Calculated basal-plane product of resistivity and mean free path and formation energy of crystals of three elements

Listed: basal-plane product of resistivity and mean free path and formation energy of 12 crystals of three elements. All values were calculated with r2SCAN in the unnamed plane-wave code.

```
crystal            basal-plane product of resistivity and mean free path (×10⁻¹⁶ Ω m²)  formation energy (eV/atom)
InCuAg2 (I4/mmm)                                                                   8.7                        0.03
InCuAu2 (I4/mmm)                                                                   8.8                       −0.10
In3NiCu (P3m1)                                                                    14.4                       −0.13
InAu2Sb (P-6m2)                                                                   12.3                       −0.17
Al3NiAg2 (P4/mmm)                                                                 13.8                       −0.22
Ti2NiMo (P4/mmm)                                                                   7.8                       −0.27
AlNi2Cu (P4/mmm)                                                                  23.1                       −0.39
Al2Ni3Cu (P4/mmm)                                                                  7.7                       −0.46
AlCu2Pt (I-4m2)                                                                   11.0                       −0.51
TaAl2Rh (P4/mmm)                                                                   9.9                       −0.51
ZrV2C3 (I4/mmm)                                                                    8.8                       −0.55
TaNbC (P-3m1)                                                                     24.1                       −0.67
```

Of all entries, the formation energy is highest for InCuAg2, at 0.03 eV/atom, and lowest for TaNbC, at −0.67 eV/atom. In this set, the basal-plane product of resistivity and mean free path and the formation energy appear unrelated.

InCuAg2 and ZrV2C3 have nearly the same basal-plane product of resistivity and mean free path (8.7 ×10⁻¹⁶ Ω m² and 8.8 ×10⁻¹⁶ Ω m²) but clearly different formation energies (0.03 eV/atom and −0.55 eV/atom). Averaged over the 4 crystals that contain indium, the formation energy is −0.09 eV/atom. Over the remaining crystals it is −0.45 eV/atom.